# Density and Poisson's ratio for a set of crystals that contain silver

For 6 crystals that contain silver, the table shows the density and Poisson's ratio. These were obtained from LDA calculations in GPAW.

```
crystal,density (g/cm³),Poisson's ratio
Li2AlAg (Heusler),4.4,0.312
LiMg2Ag3 (P-3m1),6.5,0.345
BaAgAs (P6_3/mmc),6.8,0.250
Sc3Ag2Ir (P-3m1),8.6,0.362
MgAgPdSn (F-43m),8.8,0.389
Ni2AgSn (Heusler),10.5,0.402
```

At the top of the range in Poisson's ratio stands Ni2AgSn, with 0.402. At the bottom stands BaAgAs, with 0.250. Most crystals with a higher Poisson's ratio also have a higher density. The rule is not strict. Li2AlAg does not fit the pattern when set beside BaAgAs. Its Poisson's ratio is higher (0.312 against 0.250). Its density is lower (4.4 g/cm³ against 6.8 g/cm³).